Computed band gaps for a set of crystals that contain gallium

We report the band gaps of 6 crystals that contain gallium, calculated at the PBE+D3 level with GPAW 26.7.0. Prior to these calculations, all structures were relaxed using LDA. The column for mean atomic mass is taken from the formula and is not a result of the calculations.

```
crystal    structure  band gap (eV)  mean atomic mass (u)
Al2GaAsN2      I-4m2           0.00                 37.77
GaIn2P3           Cm           0.95                 65.38
GaInSb2         P3m1           0.00                107.02
GaIn2P3           Cc           1.17                 65.38
GaIn2P3         Imm2           1.08                 65.38
AlGaIn2O6         Cm           1.96                 42.23
```

Within this set, the mean atomic mass shows no evident dependence on the band gap. Band gaps from PBE+D3 are usually underestimated in comparison with measurement.